**Minimum direct gap, density and lattice parameter a across crystals of space group P-4m2**

Here are 11 crystals of space group P-4m2 with their minimum direct gap, density and lattice parameter a. The values come from AM05 calculations run in VASP.

```
crystal  minimum direct gap (eV)  density (g/cm³)  a (Å)
Mg2SeS                     2.814             2.70  4.111
Al2AsP                     1.404             3.06  3.946
ScAlN2                     2.872             3.37  3.255
AlBN2                      2.934             3.39  2.794
GaAlN2                     2.879             4.75  3.141
Zn2SeS                     1.629             4.79  3.898
Cd2SeS                     0.778             5.21  4.229
YNbO4                      2.113             6.02  3.556
LaNbO4                     2.082             6.62  3.604
LaTaO4                     2.566             8.61  3.604
LuTaO4                     2.839            10.70  3.527
```

As a rule, though with exceptions, the lattice parameter a is smaller where the minimum direct gap is larger. Mg2SeS and LaNbO4 go against this. Mg2SeS has the larger minimum direct gap of the two (2.814 eV against 2.082 eV), yet its lattice parameter a is larger: 4.111 Å against 3.604 Å.

AlBN2 has the largest minimum direct gap in the table at 2.934 eV, and Cd2SeS the smallest at 0.778 eV. Splitting the table: 3 crystals contain nitrogen, and their mean minimum direct gap is 2.895 eV, against 2.028 eV for the remaining ones.